## Calculated formation energy, mean nearest-neighbour distance and band gap of crystals that contain scandium

The table lists the formation energy, mean nearest-neighbour distance and band gap of 13 crystals that contain scandium, calculated with PBEsol in VASP. The mean atomic mass is not a calculated result but follows from the formula.

| crystal | structure | mean atomic mass (u) | formation energy (eV/atom) | mean nearest-neighbour distance (Å) | band gap (eV) |
|---|---|---|---|---|---|
| ScTaAlAs | Pmmn | 82.0 | -0.3496 | 2.61 | 0.00 |
| ScGaN2 | P-3m1 | 35.7 | -1.1143 | 2.17 | 0.45 |
| ScNbSn2O6 | P4/mmm | 47.1 | -2.2637 | 2.13 | 1.03 |
| ScAlBi2O6 | I4/m | 58.6 | -2.2688 | 2.02 | 1.15 |
| Ca2Sc2As2C | P-6m2 | 47.4 | -0.5742 | 2.57 | 0.00 |
| ScTi4AlN2 | P-6m2 | 36.4 | -1.1433 | 2.28 | 0.00 |
| ScZn4 | I4/mmm | 61.3 | -0.2108 | 2.48 | 0.00 |
| Sc2AlRuO6 | P4/mmm | 31.4 | -2.2195 | 1.97 | 0.00 |
| Sc2Al5Rh | I4/mmm | 41.0 | -0.5748 | 2.83 | 0.00 |
| ScGaInN3 | Pc | 45.3 | -0.7318 | 2.01 | 1.26 |
| Sc3Al3Ga2As8 | Cmm2 | 59.7 | -0.4942 | 2.49 | 0.58 |
| Sr2Sc2As2C | P-6m2 | 61.0 | -0.4555 | 2.64 | 0.00 |
| ScNbFe2Mo2 | Imm2 | 73.6 | -0.0574 | 2.60 | 0.00 |

Mean atomic mass and formation energy tend to rise together, with a higher mean atomic mass mostly paired with a higher formation energy. Compare ScAlBi2O6 with ScGaN2: mean atomic mass 58.6 u against 35.7 u, formation energy -2.2688 eV/atom against -1.1143 eV/atom. The mean atomic mass of ScAlBi2O6 is higher, and still its formation energy is lower.

The mean atomic mass hardly differs between ScNbSn2O6 (47.1 u) and Ca2Sc2As2C (47.4 u), while the formation energy does (-2.2637 eV/atom against -0.5742 eV/atom). The 3 crystals that contain oxygen have a mean formation energy of -2.2507 eV/atom, the others one of -0.5706 eV/atom.